Data brief: band gaps of crystals of two elements

Calculated values of band gaps are given for 10 crystals of two elements. The calculations used PBE0@PBE in GPAW. Each structure had first been relaxed with PBEsol. Mean atomic masses are taken from the formulae, not from the calculations.

| crystal | structure | mean atomic mass (u) | band gap (eV) |
|---|---|---|---|
| CsF | rock salt | 75.95 | 8.28 |
| SrCl2 | fluorite | 52.84 | 7.46 |
| HfO2 | I4_1/amd | 70.16 | 7.02 |
| CaBr2 | Pnnm | 66.63 | 6.76 |
| BaCl2 | P-62m | 69.41 | 6.61 |
| SnO2 | P3_221 | 50.24 | 4.01 |
| SiC3 | R3m | 16.03 | 3.01 |
| SiC | zinc blende | 20.05 | 2.87 |
| Si3Ge | R3m | 39.22 | 1.65 |
| Si5Sn | I-4m2 | 43.19 | 1.43 |

The band gap and the mean atomic mass broadly move together: crystals with a larger band gap generally have a higher mean atomic mass. Compare SiC3 with Si5Sn: the band gap is 3.01 eV against 1.43 eV, so larger for SiC3, while the mean atomic mass of SiC3 is lower, 16.03 u against 43.19 u. Similarly, SrCl2 has a larger band gap than BaCl2, at 7.46 eV compared with 6.61 eV, while its mean atomic mass is lower, at 52.84 u compared with 69.41 u.